Here we collect 11 films that contain titanium and their density of states near the Fermi level and work function. Every value was calculated with LDA, using GPAW 26.7.0. All geometries were relaxed with PBE beforehand.

<table>
<tr><th>crystal</th><th>crystal structure</th><th>film</th><th>DOS within 0.2 eV of the Fermi level (states/eV per atom)</th><th>work function (eV)</th></tr>
<tr><td>Hf2TiCN2(001)</td><td>I4/mmm</td><td>20.6 Å</td><td>0.282</td><td>2.9</td></tr>
<tr><td>TiC(110)</td><td>rock salt</td><td>12.3 Å</td><td>0.374</td><td>4.2</td></tr>
<tr><td>Ti2V3O10(001)</td><td>–</td><td>7 Å, Ti at the surface</td><td>0.483</td><td>4.3</td></tr>
<tr><td>Ti3H4F2(101)</td><td>–</td><td>8 Å, F at the surface</td><td>0.566</td><td>4.4</td></tr>
<tr><td>TiBeB(11-20)</td><td>P-6m2</td><td>4.9 Å</td><td>0.699</td><td>4.5</td></tr>
<tr><td>TiSiGe(001)</td><td>C2/c</td><td>10.9 Å</td><td>0.700</td><td>4.2</td></tr>
<tr><td>TiSi2(001)</td><td>Fddd</td><td>8.6 Å</td><td>0.773</td><td>3.9</td></tr>
<tr><td>TiNbRe2(010)</td><td>–</td><td>9 Å, Nb at the surface</td><td>0.807</td><td>5.1</td></tr>
<tr><td>HfTiN(100)</td><td>Pmn2_1</td><td>7.9 Å</td><td>0.855</td><td>3.5</td></tr>
<tr><td>TiRuSi(001)</td><td>–</td><td>7 Å, Si at the surface</td><td>1.067</td><td>3.9</td></tr>
<tr><td>HfTiSi2(010)</td><td>Pmc2_1</td><td>5.1 Å</td><td>1.127</td><td>4.4</td></tr>
</table>

Of all crystals in the table, HfTiSi2(010) has the highest density of states near the Fermi level (1.127 states/eV per atom) and Hf2TiCN2(001) the lowest density of states near the Fermi level (0.282 states/eV per atom). The work function and the density of states near the Fermi level show no obvious trend against each other in this set. If we split the table, the 4 crystals that contain silicon average 0.917 states/eV per atom in density of states near the Fermi level, and the remaining ones 0.581 states/eV per atom.